The table below lists the calculated effective hole mass, density and effective electron mass of 15 crystals of space group Cm, obtained with r2SCAN+D3(BJ) in VASP 6.6.1.

| crystal | hole mass (mₑ) | density (g/cm³) | electron mass (mₑ) |
|---|---|---|---|
| Bi5SbTe9 | 0.2 | 7.41 | 0.13 |
| Hf2TiSe3S3 | 0.3 | 6.01 | 0.56 |
| Al3Tl3TeSe5 | 0.3 | 5.85 | 0.16 |
| Ga2InTeSe2 | 0.3 | 5.30 | 0.13 |
| MgSn5O6 | 0.8 | 5.82 | 0.33 |
| W3MoTeS7 | 0.8 | 7.26 | 0.59 |
| In4Sb4SeS3 | 0.9 | 4.95 | 0.39 |
| TiPt2Se4S2 | 0.8 | 7.21 | 0.97 |
| Be2Br3Cl | 3.3 | 3.19 | 0.56 |
| InBiS3 | 1.2 | 5.71 | 0.83 |
| Ga4TeSe3 | 0.3 | 5.13 | 0.17 |
| GaIn5Se6 | 0.2 | 5.38 | 0.12 |
| GaAlSb2 | 0.2 | 4.91 | 0.11 |
| In4TeSe2S | 0.3 | 5.29 | 0.14 |
| Be2BrCl3 | 3.5 | 2.46 | 0.60 |

Next, set effective electron mass against effective hole mass. On the whole, the crystals with a larger effective electron mass are those with a larger effective hole mass. TiPt2Se4S2 runs against this trend. Its effective electron mass is larger than that of Be2Br3Cl (0.97 mₑ against 0.56 mₑ), yet its effective hole mass is smaller (0.8 mₑ against 3.3 mₑ). We find a further exception in Hf2TiSe3S3 and MgSn5O6. Although Hf2TiSe3S3 has the larger effective electron mass of the two, 0.56 mₑ compared with 0.33 mₑ, its effective hole mass (0.3 mₑ) is smaller than that of MgSn5O6 (0.8 mₑ).